Elastic constant C44 and Debye temperature for a set of crystals that contain oxygen

All elastic constant C44 and Debye temperature values in the following table come from PBEsol calculations in VASP 6.6.1. The table covers 9 crystals that contain oxygen.

```
crystal,structure,C44 (GPa),elastic Debye temperature (K)
LiIO3,P6_3,23.5,341.72
GaIn3Cd2O8,R-3m,42.9,374.30
MgZn4O5,I-4m2,66.3,414.06
LuScO3,R3m,68.6,432.07
CaHf2PbO6,P4/mmm,50.9,435.93
In2MoO6,P-31m,113.6,548.63
Mg6WSeO12,R-3,81.9,608.66
CaZrO3,cubic perovskite,62.8,622.21
ScAlO3,P6_3/mmc,135.9,794.09
```

I see a tendency for Debye temperature and elastic constant C44 to go up together, with some exceptions. There are exceptions, such as CaHf2PbO6 and MgZn4O5: CaHf2PbO6 has the higher Debye temperature (435.93 K against 414.06 K), yet its elastic constant C44 is lower (50.9 GPa against 66.3 GPa). CaZrO3 and LuScO3 likewise go against the trend. I get 622.21 K and 432.07 K for the Debye temperature of CaZrO3 and LuScO3, so CaZrO3 has the higher Debye temperature. Its elastic constant C44, however, is lower: 62.8 GPa for CaZrO3 and 68.6 GPa for LuScO3. Of all entries, ScAlO3 has the highest Debye temperature, at 794.09 K, and LiIO3 the lowest, at 341.72 K.